This table gives change in volume per atom, density of states near the Fermi level and distance to the site's neighbours for 7 point defects in crystals that contain nitrogen, all values calculated with r2SCAN+rVV10 in VASP.

| crystal | crystal structure | defect | change in volume (%) | DOS within 0.4 eV of the Fermi level (states/eV per atom) | mean distance to neighbours (Å) |
|---|---|---|---|---|---|
| Nb2W3C2N3 | P-6m2 | B-doped, cell of 40 atoms | 0.38 | 0.26 | 2.237 |
| ZrN | I4/mmm | 25% C, −0.75% biaxial strain in the (001) plane | 1.11 | 0.27 | 2.279 |
| TiMoN2 | P-6m2 | Bi-doped, cell of 36 atoms | 3.76 | 0.36 | 2.380 |
| Mg2Mn2N | Cmmm | Cd-doped, cell of 30 atoms | 0.67 | 0.43 | 2.967 |
| VWCN | R3m | 14.3% O | 0.18 | 0.48 | 2.348 |
| WMoN2 | P3m1 | 25% S, −1.6% biaxial strain in the (0001) plane | 7.71 | 0.50 | 2.503 |
| MoN | Amm2 | 25% W, −3% biaxial strain in the (10-10) plane | 0.28 | 0.51 | 2.133 |

The density of states near the Fermi level ranges from 0.26 states/eV per atom for B-doped Nb2W3C2N3 to 0.51 states/eV per atom for MoN with 25% W. The table shows no clear relation between density of states near the Fermi level and change in volume per atom. Averaged over the 3 crystals that contain molybdenum, the density of states near the Fermi level is 0.46 states/eV per atom, compared with 0.36 states/eV per atom for the rest.